We ran PBE in GPAW 26.7.0 on 11 films that contain antimony. What came out is the ionisation energy, electron affinity and minimum direct gap you see in the table. We didn't relax the structures in this step. They'd been relaxed with PBEsol before.

| crystal | crystal structure | film | ionisation energy (eV) | electron affinity (eV) | minimum direct gap (eV) |
|---|---|---|---|---|---|
| Ga2BiSb(110) | – | 9 Å, Sb at the surface | 4.2 | 3.87 | 0.38 |
| K3Sb(0001) | P6_3/mmc | 21.4 Å | 2.4 | 1.87 | 0.55 |
| Ge2BiSbTe5(010) | Cm | 6.1 Å | 4.3 | 3.58 | 0.69 |
| CaCd2Sb2(0001) | – | 8 Å, Cd at the surface | 4.1 | 3.36 | 0.72 |
| Sb4Te5Se(010) | C2/m | 8.5 Å | 4.5 | 3.91 | 0.73 |
| Al3Sb2As(11-20) | P3m1 | 10.6 Å | 4.8 | 4.22 | 0.82 |
| InSb(10-10) | wurtzite | 8.0 Å | 4.4 | 3.67 | 0.84 |
| Bi3SbTe3Se3(010) | Cm | 8.5 Å | 4.5 | 3.81 | 0.90 |
| Al6Sb3AsP2(010) | Cm | 18.6 Å | 4.6 | 4.16 | 0.93 |
| Al2SbAs(11-20) | R3m | 10.5 Å | 5.0 | 4.49 | 0.96 |
| BiSbSe3(010) | Cc | 7.5 Å | 4.8 | 3.81 | 1.18 |

Which crystal has the highest ionisation energy? That's Al2SbAs(11-20), at 5.0 eV. The lowest belongs to K3Sb(0001), at 2.4 eV. Now compare the minimum direct gap with the ionisation energy. A larger minimum direct gap mostly comes with a higher ionisation energy. The trend isn't perfect. Compare Bi3SbTe3Se3(010) with Al3Sb2As(11-20). Minimum direct gap: 0.90 eV and 0.82 eV. Ionisation energy: 4.5 eV and 4.8 eV. So Bi3SbTe3Se3(010) has the larger minimum direct gap, but its ionisation energy is lower. Split the table. The 3 crystals that contain aluminium have a mean ionisation energy of 4.8 eV. The others have 4.2 eV.